# Calculated elastic constant C11, lattice parameter c and bulk modulus of crystals of space group I422 that contain copper

This table holds 7 crystals of space group I422 that contain copper. Each row gives the elastic constant C11, lattice parameter c and bulk modulus, calculated with PET-OMAD-S in UPET.

| crystal | C11 (GPa) | c (Å) | bulk modulus (GPa) |
|---|---|---|---|
| Na4MgCu | 19.13 | 5.3013 | 15.3 |
| In4CuAg | 92.00 | 5.3812 | 65.7 |
| Al4CuRu | 133.35 | 5.1711 | 98.2 |
| Al4CuRh | 136.78 | 5.0319 | 114.5 |
| ZnAl4Cu | 143.85 | 4.8940 | 90.0 |
| Al4CuIr | 146.63 | 5.0352 | 125.1 |
| Al4CuAu | 156.34 | 5.0460 | 107.5 |

Na4MgCu shows the lowest bulk modulus, 15.3 GPa. Al4CuIr shows the highest, 125.1 GPa. The table shows a trend. The bulk modulus is usually higher in crystals whose elastic constant C11 is higher. Al4CuRu has an elastic constant C11 of 133.35 GPa and a bulk modulus of 98.2 GPa. ZnAl4Cu has a higher elastic constant C11, 143.85 GPa. Its bulk modulus, 90.0 GPa, is nonetheless lower. This pair goes against the trend.